**The calculated Poisson's ratio, transverse speed of sound, elastic constant C12 and elastic constant C11 of a set of crystals with the antifluorite structure**

What follows is a set of 7 crystals with the antifluorite structure, with the Poisson's ratio, transverse speed of sound, elastic constant C12 and elastic constant C11 of each worked out by calculation with PET-OMat-S in UPET 0.3.1.

| crystal | Poisson's ratio | transverse speed of sound (km/s) | C12 (GPa) | C11 (GPa) |
|---|---|---|---|---|
| Ca2Sn | 0.23 | 2.60 | 14 | 63.4 |
| Mg2Si | 0.20 | 4.82 | 28 | 126.9 |
| Ca2Ge | 0.23 | 2.85 | 12 | 73.9 |
| Mg2Sn | 0.29 | 2.29 | 27 | 59.7 |
| Cd2Pt | 0.43 | 1.05 | 75 | 95.4 |
| Mg2Pb | 0.23 | 2.00 | 19 | 56.9 |
| Mg2Ge | 0.21 | 3.48 | 25 | 103.9 |

For Poisson's ratio, Cd2Pt sits at the upper end of the table with 0.43 and Mg2Si at the lower end with 0.20. As a loose trend, the Poisson's ratio is lower in those crystals whose transverse speed of sound is higher.

The trend is not without exceptions. The transverse speed of sound of Mg2Sn is higher than that of Mg2Pb, 2.29 km/s compared with 2.00 km/s, but the Poisson's ratio of Mg2Sn is higher: 0.29 against 0.23. The series Mg2Si 0.20, Mg2Ge 0.21, Mg2Sn 0.29, Mg2Pb 0.23, in which only one element moves down its group, shows no steady trend in the Poisson's ratio.